The values of minimum direct gaps in this table are calculated, not measured. They come from HSE06 runs in VASP 6.6.1 for 11 crystals of three elements. Structures were relaxed beforehand with r2SCAN. The mean atomic mass is given for reference. It follows from the formula alone.

```
crystal                minimum direct gap (eV)  mean atomic mass (u)
CsIO3 (R3m)                              4.273                  61.6
Hf3TiO8 (Immm)                           4.265                  59.3
Zn2BeS3 (R3m)                            4.098                  39.3
Sr2PbO4 (I4/mmm)                         3.111                  63.8
GeSnO4 (Pmmm)                            2.743                  42.6
Ga2CdSe4 (I-4)                           2.416                  81.1
TaAlFe2 (Heusler)                        1.810                  79.9
Al3GaRu2 (C2)                            1.715                  58.8
TaRuBi (half-Heusler)                    1.538                 163.7
SiPbAs2 (I-42d)                          0.490                  96.3
SnPb5Se6 (P2/m)                          0.461                 135.7
```

Crystals with a larger minimum direct gap mostly have a lower mean atomic mass. The tendency has exceptions. CsIO3 and GeSnO4 do not fit the tendency. The minimum direct gap is 4.273 eV for CsIO3 and 2.743 eV for GeSnO4. The mean atomic mass is 61.6 u for CsIO3 and 42.6 u for GeSnO4, so the mean atomic mass of CsIO3 is higher. The minimum direct gap is largest for CsIO3, with 4.273 eV. It is smallest for SnPb5Se6, with 0.461 eV. Averaged over the 4 crystals that contain oxygen, the minimum direct gap is 3.598 eV. Averaged over all others, it is 1.790 eV.